# Crystals of space group C2/m that contain copper: calculated density and mean nearest-neighbour distance

Using VASP at the r2SCAN level, we calculated the density and mean nearest-neighbour distance of 11 crystals of space group C2/m that contain copper. The results are tabulated below. The mean atomic mass in the table is not a calculated result but follows directly from the chemical formula.

| crystal | density (g/cm³) | mean atomic mass (u) | mean nearest-neighbour distance (Å) |
|---|---|---|---|
| NbCuS3 | 4.1 | 50.53 | 2.217 |
| AlCu | 5.5 | 45.26 | 2.449 |
| InCu7O4 | 6.1 | 51.97 | 1.890 |
| LaAl2Cu3O6 | 5.5 | 39.96 | 1.904 |
| NbCuO3 | 4.9 | 40.89 | 1.842 |
| NbCuSe3 | 5.6 | 78.67 | 2.352 |
| Al3Cu4 | 6.2 | 47.88 | 2.537 |
| NiCu | 9.3 | 61.12 | 2.450 |
| CuPt | 15.8 | 129.31 | 2.595 |
| YGa3Cu4O8 | 5.9 | 42.52 | 1.895 |
| Al7Cu | 3.4 | 31.55 | 2.745 |

Al7Cu tops the table for mean nearest-neighbour distance with 2.745 Å, while NbCuO3 comes last with 1.842 Å. Within this set, knowing the mean nearest-neighbour distance of a crystal says little about its density.